# Density of states near the Fermi level, defect formation energy and maximum shift of a host atom across point defects in crystals that contain silicon, computed values

Each of the 10 point defects in crystals that contain silicon in the table was calculated with PBEsol in VASP, and the columns give the density of states near the Fermi level, defect formation energy and maximum shift of a host atom that came out.

```json
[
  {"crystal": "Si4GeC", "crystal structure": "P3m1", "defect": "C interstitial, cell of 25 atoms", "DOS within 0.4 eV of the Fermi level (states/eV per atom)": 0.216, "defect formation energy (eV)": 2.479, "max. shift of a host atom (Å)": 0.625},
  {"crystal": "Si2Ge3C", "crystal structure": "Cm", "defect": "Si vacancy (next to 1 C), cell of 35 atoms", "DOS within 0.4 eV of the Fermi level (states/eV per atom)": 0.199, "defect formation energy (eV)": 2.196, "max. shift of a host atom (Å)": 0.440},
  {"crystal": "Si9GeC2", "crystal structure": "Pm", "defect": "Si-on-C antisite (site 1 of 2), cell of 24 atoms", "DOS within 0.4 eV of the Fermi level (states/eV per atom)": 0.111, "defect formation energy (eV)": 0.249, "max. shift of a host atom (Å)": 0.369},
  {"crystal": "Si4Ge5Pb", "crystal structure": "R3m", "defect": "Pb-on-Si antisite (site 4 of 4), cell of 30 atoms", "DOS within 0.4 eV of the Fermi level (states/eV per atom)": 0.135, "defect formation energy (eV)": 0.791, "max. shift of a host atom (Å)": 0.231},
  {"crystal": "TiNbMoSi6", "crystal structure": "P2", "defect": "Mo vacancy, cell of 35 atoms", "DOS within 0.4 eV of the Fermi level (states/eV per atom)": 0.327, "defect formation energy (eV)": 3.734, "max. shift of a host atom (Å)": 0.137},
  {"crystal": "Ti3TaSi4", "crystal structure": "Pmmm", "defect": "Ti-on-Si antisite (site 1 of 2), cell of 32 atoms", "DOS within 0.4 eV of the Fermi level (states/eV per atom)": 0.646, "defect formation energy (eV)": 0.614, "max. shift of a host atom (Å)": 0.130},
  {"crystal": "Ti2NiPtSi2", "crystal structure": "Pmn2_1", "defect": "Ni-on-Si antisite (next to 1 Ni, 3 Pt and 5 Ti), cell of 24 atoms", "DOS within 0.4 eV of the Fermi level (states/eV per atom)": 0.653, "defect formation energy (eV)": 2.221, "max. shift of a host atom (Å)": 0.113},
  {"crystal": "WMo3Si8", "crystal structure": "C2/m", "defect": "Si vacancy (site 4 of 4), cell of 35 atoms", "DOS within 0.4 eV of the Fermi level (states/eV per atom)": 0.334, "defect formation energy (eV)": 3.190, "max. shift of a host atom (Å)": 0.101},
  {"crystal": "CoNi3Si8", "crystal structure": "Pm-3m", "defect": "Ni interstitial, cell of 25 atoms", "DOS within 0.4 eV of the Fermi level (states/eV per atom)": 0.235, "defect formation energy (eV)": 0.690, "max. shift of a host atom (Å)": 0.061},
  {"crystal": "Cr3Si", "crystal structure": "Pm-3n", "defect": "Cr-on-Si antisite, cell of 32 atoms", "DOS within 0.4 eV of the Fermi level (states/eV per atom)": 0.773, "defect formation energy (eV)": 2.904, "max. shift of a host atom (Å)": 0.016}
]
```

The maximum shift of a host atom spans the range from 0.016 Å for the Cr-on-Si antisite in Cr3Si to 0.625 Å for the C interstitial in Si4GeC. If you compare two crystals from the table, the one with the higher density of states near the Fermi level usually has the smaller maximum shift of a host atom. Compare the Ti-on-Si antisite in Ti3TaSi4 with the Ni interstitial in CoNi3Si8. Although the Ti-on-Si antisite in Ti3TaSi4 has a higher density of states near the Fermi level (0.646 states/eV per atom versus 0.235 states/eV per atom), its maximum shift of a host atom is larger (0.130 Å versus 0.061 Å). The 3 crystals that contain carbon have a mean maximum shift of a host atom of 0.478 Å, the others one of 0.113 Å.